For 11 crystals of space group Imm2 that contain nitrogen, we calculate the volume per atom and density with SevenNet-0, running the calculations in SevenNet, and collect the results in the table below. The mean atomic mass is simple arithmetic on the formula, not an output of the calculations.

```json
[
  {"crystal": "YScInN3", "mean atomic mass (u)": 48, "volume per atom (Å³)": 13.2, "density (g/cm³)": 6.112},
  {"crystal": "YScAlN3", "mean atomic mass (u)": 34, "volume per atom (Å³)": 11.8, "density (g/cm³)": 4.765},
  {"crystal": "HfTiCrN3", "mean atomic mass (u)": 53, "volume per atom (Å³)": 10.2, "density (g/cm³)": 8.687},
  {"crystal": "NaNO2", "mean atomic mass (u)": 17, "volume per atom (Å³)": 13.8, "density (g/cm³)": 2.070},
  {"crystal": "ZrHfNbN3", "mean atomic mass (u)": 67, "volume per atom (Å³)": 11.7, "density (g/cm³)": 9.533},
  {"crystal": "YScGaN3", "mean atomic mass (u)": 41, "volume per atom (Å³)": 12.2, "density (g/cm³)": 5.579},
  {"crystal": "Nb2CrCN2", "mean atomic mass (u)": 46, "volume per atom (Å³)": 10.5, "density (g/cm³)": 7.290},
  {"crystal": "ZrHfTaN3", "mean atomic mass (u)": 82, "volume per atom (Å³)": 11.6, "density (g/cm³)": 11.774},
  {"crystal": "In3As2N", "mean atomic mass (u)": 85, "volume per atom (Å³)": 24.7, "density (g/cm³)": 5.705},
  {"crystal": "Sc2GaIn2N5", "mean atomic mass (u)": 46, "volume per atom (Å³)": 11.9, "density (g/cm³)": 6.430},
  {"crystal": "ZrTi2TaVN5", "mean atomic mass (u)": 49, "volume per atom (Å³)": 10.3, "density (g/cm³)": 7.878}
]
```

The volume per atom ranges from 10.2 Å³ for HfTiCrN3 up to 24.7 Å³ for In3As2N. Sort the crystals by volume per atom, and their densities mostly run the other way. The trend does not hold for YScInN3 and YScAlN3. The volume per atom of YScInN3 (13.2 Å³) exceeds that of YScAlN3 (11.8 Å³), while the density of YScInN3 (6.112 g/cm³) is higher than the 4.765 g/cm³ of YScAlN3. Heavier atoms make up for the extra space. The atoms of YScInN3 average 48 u, those of YScAlN3 only 34 u, so YScInN3 ends up denser even with the larger volume per atom, because density is mean atomic mass over volume per atom.

Calculations like these say nothing about whether each crystal can be made, and some of the crystals are purely theoretical.